Crystals that contain nitrogen: band gaps

For 8 crystals that contain nitrogen, the following table gives the band gaps as calculated with LDA in GPAW. All calculations start from crystal structures relaxed with r2SCAN. We did not calculate the mean atomic mass. It is simply worked out from the chemical formula.

```
crystal           band gap (eV)  mean atomic mass (u)
AlN (rock salt)             4.5                 20.49
MgSn3C4N8 (R-3m)            0.7                 33.78
Al2PN (Pmc2_1)              0.5                 24.74
Sn3N4 (P31c)                0.3                 58.88
W2Mo5N7 (P-6m2)             0.0                 67.53
TaNb2N3 (P-6m2)             0.0                 68.13
V4CN3 (P3m1)                0.0                 32.23
In2SbN (P-4m2)              0.0                 91.35
```

On the whole, crystals with a larger band gap have a lower mean atomic mass, though not every pair follows this. Not every crystal fits, though. Sn3N4 has a larger band gap than V4CN3 (0.3 eV against 0.0 eV), yet a higher mean atomic mass (58.88 u against 32.23 u).